**Band gaps for a set of crystals that contain boron**

The table lists 20 crystals that contain boron together with their band gaps, calculated with PBE in Quantum ESPRESSO 7.5. Structural relaxation preceded the calculations and was carried out with r2SCAN. No calculation enters the mean atomic mass, which is given by the formula of each crystal.

| crystal | structure | mean atomic mass (u) | band gap (eV) |
|---|---|---|---|
| Al5BN6 | R3 | 19.15 | 4.475 |
| Al2BN3 | P3m1 | 17.80 | 4.457 |
| Al2BN3 | P6_3mc | 17.80 | 4.419 |
| Sc2BN3 | P6_3mc | 23.79 | 2.123 |
| Y2Al3BN6 | Cm | 29.47 | 2.053 |
| Sc5BN6 | R32 | 26.64 | 1.690 |
| B4PN3 | Cm | 14.53 | 1.418 |
| MgB2C2 | Pnnm | 13.99 | 1.336 |
| GaB2PN2 | P3m1 | 25.06 | 0.834 |
| AlB2PN2 | P3m1 | 17.93 | 0.828 |
| InB5N6 | Cm | 21.08 | 0.651 |
| In2BN3 | P6_3mc | 47.08 | 0.398 |
| Al2BAs3 | P3m1 | 48.26 | 0.248 |
| In5BN6 | R3 | 55.75 | 0.193 |
| Al2InBSb2As2 | Amm2 | 71.62 | 0.000 |
| YRh3B | Pm-3m | 81.69 | 0.000 |
| Al3BSb2As2 | Amm2 | 60.64 | 0.000 |
| InB2PN2 | P3m1 | 32.57 | 0.000 |
| MgGe2B2 | Pnnm | 38.24 | 0.000 |
| Al2In4B2Sb3As5 | Amm2 | 79.67 | 0.000 |

In the series AlB2PN2 0.828 eV, GaB2PN2 0.834 eV, InB2PN2 0.000 eV, a single element is replaced by the next one down its group, but the band gap does not change in one direction throughout. A larger band gap goes, as a rule, with a lower mean atomic mass. A counterexample is provided by Al5BN6 and MgB2C2. The band gap is 4.475 eV for Al5BN6 and 1.336 eV for MgB2C2, so that of Al5BN6 is larger. The mean atomic mass is 19.15 u for Al5BN6 and 13.99 u for MgB2C2, so that of Al5BN6 is higher. The tendency is also violated by Y2Al3BN6 relative to AlB2PN2. With 2.053 eV, the band gap of Y2Al3BN6 is larger than the 0.828 eV of AlB2PN2, whereas the mean atomic mass of Y2Al3BN6 is higher, at 29.47 u against 17.93 u.